Calculated values: density of states near the Fermi level, maximum shift of a host atom and defect formation energy of point defects in crystals that contain antimony

Calculations with PBE in VASP 6.6.1 supplied the density of states near the Fermi level, maximum shift of a host atom and defect formation energy of the 7 point defects in crystals that contain antimony shown in the table.

| crystal | crystal structure | defect | DOS within 0.4 eV of the Fermi level (states/eV per atom) | max. shift of a host atom (Å) | defect formation energy (eV) |
|---|---|---|---|---|---|
| PtSb | NiAs type | Sb interstitial, cell of 33 atoms | 0.5 | 2.19 | 3.5 |
| CsBaSb4 | Pm | Cs-on-Ba antisite, cell of 36 atoms | 0.4 | 0.29 | 1.9 |
| GaInSbP | P3m1 | In-on-Sb antisite, cell of 36 atoms | 0.2 | 0.24 | 0.6 |
| InNi4Sb | P-6m2 | In-on-Sb antisite, cell of 36 atoms | 0.7 | 0.08 | 0.2 |
| In2SbAs | R-3m | As-on-Sb antisite, cell of 28 atoms | 0.5 | 0.16 | 0.0 |
| Ga4Sb3As | P3m1 | As-on-Sb antisite (site 1 of 3), cell of 32 atoms | 0.1 | 0.16 | -0.3 |
| Ta3Sb | Pm-3n | O interstitial, cell of 33 atoms | 0.5 | 0.21 | -1.9 |

Among the crystals listed, the Sb interstitial in PtSb has the largest maximum shift of a host atom, at 2.19 Å, and the In-on-Sb antisite in InNi4Sb the smallest maximum shift of a host atom, at 0.08 Å. Where the maximum shift of a host atom is larger, the defect formation energy is usually higher too. Take the O interstitial in Ta3Sb and the In-on-Sb antisite in InNi4Sb. The maximum shift of a host atom of the O interstitial in Ta3Sb is larger, 0.21 Å against 0.08 Å, but its defect formation energy, -1.9 eV, is lower than that of the In-on-Sb antisite in InNi4Sb, 0.2 eV. Defect energies are stated for neutral defects, with atoms exchanged against the pure elements.